Computed mean nearest-neighbour distance, work function and surface energy, films that contain molybdenum

This table holds mean nearest-neighbour distance, work function and surface energy of 8 films that contain molybdenum, all worked out by calculation in Quantum ESPRESSO with PBE.

```
crystal,crystal structure,film,mean nearest-neighbour distance (Å),work function (eV),surface energy (J/m²)
TiCu2Mo(100),Pmn2_1,6.6 Å,2.512,4.50,1.734
NbPd2MoSi2(100),Pmn2_1,3.7 Å,2.446,4.66,1.937
MoN(110),I4/mmm,6.0 Å,2.019,3.76,1.628
Nb2WMo(010),Cmm2,4.6 Å,2.647,4.45,2.584
TaW2Mo2(110),I4/mmm,4.5 Å,2.578,4.49,2.931
WMo3N2(100),Imm2,4.2 Å,2.098,3.86,1.984
Mo3Si4Ge2(001),C2/m,12.4 Å,2.581,4.52,1.748
W6Mo(11-20),R-3,17.9 Å,2.678,4.44,3.551
```

The tendency is for the mean nearest-neighbour distance to be larger in crystals whose surface energy is higher. WMo3N2(100) goes against this. Its surface energy is higher than that of TiCu2Mo(100) (1.984 J/m² against 1.734 J/m²), yet its mean nearest-neighbour distance is smaller (2.098 Å against 2.512 Å). The mean nearest-neighbour distance ranges from 2.019 Å for MoN(110) to 2.678 Å for W6Mo(11-20).